Distance to the site's neighbours and density of states near the Fermi level of point defects in crystals that contain silicon

The following table gives the distance to the site's neighbours and density of states near the Fermi level for 18 point defects in crystals that contain silicon. The values are results of r2SCAN+rVV10 calculations run in the unnamed code.

```
crystal,crystal structure,defect,mean distance to neighbours (Å),DOS within 0.4 eV of the Fermi level (states/eV per atom)
Pd2Si,P-62m,"Co-doped, cell of 27 atoms",2.277,0.28
Nb2Si3C5,P3m1,"N-doped, cell of 40 atoms",1.975,0.31
AlCo2Si2,P-3m1,"As-doped, cell of 45 atoms",2.580,0.30
Ta2Si,I4/mcm,"Pb-doped, cell of 24 atoms",3.065,0.53
MoSi2,I4/mmm,"Cr-doped, cell of 27 atoms",2.560,0.10
PtSi,Pnma,"Ag-doped, cell of 32 atoms",2.701,0.24
Ti3NbSi2Ge2,Pm,"Ga-doped, cell of 32 atoms",2.823,0.53
LaNi2SiSn,I4mm,"As-doped, cell of 25 atoms",2.427,0.66
HfNi2Si2,I4/mmm,25% Cu,2.290,0.41
Cr3Si,Pm-3n,"Ga-doped, cell of 32 atoms",2.529,0.64
YSi3,I4/mmm,"As-doped, cell of 32 atoms",2.690,0.34
LuRu2Si2,I4/mmm,"Ge-doped, cell of 25 atoms",2.425,0.43
NiSi2,fluorite,"Ta-doped, cell of 24 atoms",2.513,0.34
Y2AlSi2,Immm,6.25% Ga,2.552,0.42
Mo5SiB2,I4/mcm,5% Cr,2.338,0.60
Pt2Si3,P6_3/mmc,"Ni-doped, cell of 40 atoms",2.401,0.26
NiSi,P2_13,12.5% Sn,2.556,0.34
CoSi2,fluorite,"Ge-doped, cell of 24 atoms",2.516,0.20
```

Comparing the columns for distance to the site's neighbours and density of states near the Fermi level reveals no consistent trend.